Each of the 9 crystals that contain germanium in the table has been treated with r2SCAN in the unnamed plane-wave code, and the formation energy and volume per atom given there are the results of these calculations.

```
crystal        structure  formation energy (eV/atom)  volume per atom (Å³)
Co4Si3Ge              R3                      −0.359                10.885
MgGeO2            P2_1/m                      −1.881                13.562
Ni2PdPtSi3Ge          Pm                      −0.483                13.792
Ti2Si3Ge              C2                      −0.476                14.427
NiPt3SiGe3            Pm                      −0.471                15.348
ZnGeSbP       I2_12_12_1                      −0.100                23.931
GePb2C            Pmn2_1                       0.887                24.679
Ge4SnPb3           I-42m                       0.180                31.111
Ac3Ge           P6_3/mmc                      −0.204                35.133
```

A larger volume per atom generally goes along with a higher formation energy in this table. The tendency is not without exceptions. Thus Ni2PdPtSi3Ge has a larger volume per atom than Co4Si3Ge (13.792 Å³ against 10.885 Å³), yet its formation energy is lower: −0.483 eV/atom compared with −0.359 eV/atom. The 4 crystals that contain silicon have a mean volume per atom of 13.613 Å³, compared with 25.683 Å³ for the rest. Calculations of this kind do not show whether all of these crystals can be made. Some of them exist only on paper.